The table lists the electronic permittivity and band gap of 6 crystals that contain fluorine, calculated with LDA in the unnamed code. We expect the band gaps from LDA to fall below the measured ones, as they usually do.

| crystal | electronic relative permittivity | band gap (eV) |
|---|---|---|
| Cs2HgF4 (I4/mmm) | 2.896 | 1.86 |
| La2I3F3 (Amm2) | 4.457 | 1.90 |
| CaTiF6 (Fm-3m) | 2.195 | 4.98 |
| CaSnF6 (Fm-3m) | 1.958 | 5.75 |
| H4NF (P6_3mc) | 1.843 | 6.03 |
| CaHfF6 (Fm-3m) | 1.997 | 7.37 |

The table shows a tendency for the electronic permittivity to decrease as the band gap increases. La2I3F3 and Cs2HgF4 go against this tendency: La2I3F3 has the larger band gap (1.90 eV against 1.86 eV), yet its electronic permittivity is higher (4.457 against 2.896). The 3 crystals that contain calcium have a mean electronic permittivity of 2.050, the others one of 3.065.